Values of bulk modulus, transverse speed of sound and Young's modulus in crystals of three elements

Calculations with PBEsol in VASP 6.6.1 supplied the bulk modulus, transverse speed of sound and Young's modulus of the 10 crystals of three elements shown in the table.

| crystal | bulk modulus (GPa) | transverse speed of sound (km/s) | Young's modulus (GPa) |
|---|---|---|---|
| HfTi2C3 (Immm) | 258.31 | 4.776 | 443 |
| HfVN2 (P-6m2) | 298.34 | 3.811 | 402 |
| ZrZn2In (P4/mmm) | 104.84 | 2.865 | 161 |
| MgNi2Ge (Heusler) | 143.95 | 2.515 | 123 |
| AlGa2As3 (Cm) | 70.48 | 2.969 | 105 |
| LiGaS2 (P-3m1) | 59.77 | 2.977 | 81 |
| Ti2CN4 (P-3m1) | 184.35 | 2.708 | 79 |
| MgAs2P2 (P2_1/c) | 53.39 | 2.869 | 77 |
| Cd2TeSe (R3m) | 45.94 | 1.590 | 39 |
| KCuO (I4/mmm) | 34.50 | 2.080 | 39 |

On the whole, the Young's modulus increases with the bulk modulus, though the trend admits exceptions. One departure from the trend concerns Ti2CN4 and ZrZn2In. The bulk modulus is 184.35 GPa for Ti2CN4 and 104.84 GPa for ZrZn2In, while the Young's modulus is 79 GPa and 161 GPa respectively, so the Young's modulus of Ti2CN4 is lower.